Calculated electron affinity, ionisation energy and minimum direct gap of films that contain lithium

The data set covers 16 films that contain lithium. For each of them the table gives the electron affinity, ionisation energy and minimum direct gap, calculated with HSE06@PBE in GPAW. I took the crystal structures as relaxed with PBEsol and did not relax them again.

```
crystal,crystal structure,film,electron affinity (eV),ionisation energy (eV),minimum direct gap (eV)
Li2CdSiO4(100),C2/m,9.6 Å,0.824,4.2,3.5
Li4BrCl3(010),C2/m,9.1 Å,1.430,7.3,5.9
LiC(010),Immm,16.9 Å,3.182,7.2,4.1
Li2SnN2(10-11),P-3m1,7.5 Å,1.927,3.9,2.0
LiGaO2(11-20),R-3m,7.3 Å,3.022,7.1,4.1
NaLiCl2(11-20),R-3m,11.3 Å,1.437,7.5,6.0
LiI(001),rock salt,5.9 Å,1.555,6.7,5.3
LiAgCl2(110),P4/mmm,5.3 Å,3.293,6.5,4.4
Li2HfO3(010),C2/c,13.4 Å,1.857,6.6,4.8
LiF(110),rock salt,4.3 Å,1.005,8.7,7.7
Li2Te(111),antifluorite,14.9 Å,1.543,4.9,3.8
LiTaO3(11-20),R3c,7.7 Å,3.248,8.2,4.9
Li3Ag2I5(001),–,"15 Å, Ag at the surface",3.770,5.7,3.5
NaLi2H3(10-10),P-3m1,5.3 Å,1.842,5.4,4.1
Li2HCl(11-20),R-3m,11.6 Å,1.502,6.1,4.8
LiCl(001),rock salt,12.8 Å,0.913,8.0,7.1
```

Of all the crystals here, LiF(110) has the largest minimum direct gap (7.7 eV) and Li2SnN2(10-11) the smallest minimum direct gap (2.0 eV). Crystals with a larger minimum direct gap mostly have a higher ionisation energy as well. This does not hold for Li2HCl(11-20) and LiC(010): Li2HCl(11-20) has the larger minimum direct gap of the two, 4.8 eV against 4.1 eV, and still the lower ionisation energy, 6.1 eV against 7.2 eV. For the 5 crystals that contain chlorine, the minimum direct gap averages 5.6 eV, against 4.3 eV for the remaining ones.